We report calculated substitution energy and distance to the site's neighbours for 17 antimony-doped crystals that contain tin. Calculations used PBEsol in the unnamed code.

| crystal | crystal structure | defect | substitution energy (eV) | mean distance to neighbours (Å) |
|---|---|---|---|---|
| Si2Ge3Sn5 | R3m | Sb-doped, cell of 30 atoms | 0.26 | 2.8105 |
| Ge3Sn3N8 | C2 | Sb-doped, cell of 28 atoms | 2.47 | 2.0273 |
| Ge15Sn | P3m1 | Sb-doped, cell of 48 atoms | 0.71 | 2.6551 |
| Si5SnC6 | Cm | Sb-doped, cell of 48 atoms | 1.04 | 2.0631 |
| Si5Ge5SnC | Pm | Sb-doped, cell of 24 atoms | -0.25 | 2.6200 |
| SiSn | R3m | Sb-doped, cell of 32 atoms | 0.24 | 2.8037 |
| Si2Ge3Sn | Cm | Sb-doped, cell of 36 atoms | 0.79 | 2.6113 |
| ZnCdSn2O6 | R3 | Sb-doped, cell of 40 atoms | 1.20 | 2.0391 |
| Ti2Sn | P6_3/mmc | Sb-doped, cell of 36 atoms | -0.12 | 2.8980 |
| HfSn3SeS7 | R3m | Sb-doped, cell of 48 atoms | 0.65 | 2.5973 |
| Si3Ge4Sn | P-43m | Sb-doped, cell of 32 atoms | 0.56 | 2.6166 |
| IrSn2 | fluorite | Sb-doped, cell of 24 atoms | 0.05 | 2.7317 |
| Nb3Sn | Pm-3n | Sb-doped, cell of 32 atoms | -0.47 | 2.9269 |
| SiGe3Sn2 | P3m1 | Sb-doped, cell of 24 atoms | 0.58 | 2.7418 |
| GeSn2Se5S | – | Sb-doped, sheet, cell of 27 atoms | 0.67 | 2.6651 |
| Pd5SnP | P4/mmm | Sb-doped, cell of 28 atoms | 0.65 | 2.8346 |
| ZrSnSe4 | – | Sb-doped, sheet, cell of 36 atoms | 0.22 | 2.7380 |

The highest substitution energy is found for Sb-doped Ge3Sn3N8, the lowest substitution energy for Sb-doped Nb3Sn. The data show a general trend of substitution energy falling with increasing distance to the site's neighbours. Compared with Sb-doped Si5Ge5SnC, Sb-doped Pd5SnP has a larger distance to the site's neighbours (2.8346 Å against 2.6200 Å), while its substitution energy is higher (0.65 eV against -0.25 eV). Distance to the site's neighbours is almost the same for Sb-doped Ge3Sn3N8 and Sb-doped Si5SnC6 (2.0273 Å, 2.0631 Å), whereas their substitution energy values are 2.47 eV and 1.04 eV.